The 11 crystals that contain arsenic in the table are listed with their Debye temperature and volume per atom. These were obtained from calculations with LDA in CP2K 2026.2.

```
crystal       structure  elastic Debye temperature (K)  volume per atom (Å³)
GaIn3SbAs3         Amm2                          241.1                  27.8
GaInSbAs           Pmm2                          250.6                  27.7
GeAs2Te3S           R3m                          243.3                  24.5
Al3GaBiAs3          R3m                          303.8                  24.3
AlInAsP            Pmm2                          338.1                  23.5
Al2InAsP2          P3m1                          384.1                  22.3
AlAs        zinc blende                          394.8                  22.3
CdSnAs2            R-3m                          249.5                  21.8
ZnAl2SiAs4        I-42m                          382.5                  21.6
Al3BAs2P2          Fmm2                          514.9                  18.6
AlBAs2              R3m                          482.9                  17.7
```

The Debye temperature ranges from 241.1 K for GaIn3SbAs3 to 514.9 K for Al3BAs2P2. The Debye temperature tends to fall as the volume per atom rises. AlInAsP and CdSnAs2 run against this tendency. AlInAsP has the larger volume per atom, 23.5 Å³ against 21.8 Å³, but its Debye temperature, 338.1 K, is higher than the 249.5 K of CdSnAs2. Compare CdSnAs2 and ZnAl2SiAs4: volume per atom 21.8 Å³ and 21.6 Å³, Debye temperature 249.5 K and 382.5 K. The first pair is close, the second is not. Mean Debye temperature: 400.2 K for the 7 crystals that contain aluminium, 246.1 K for the rest.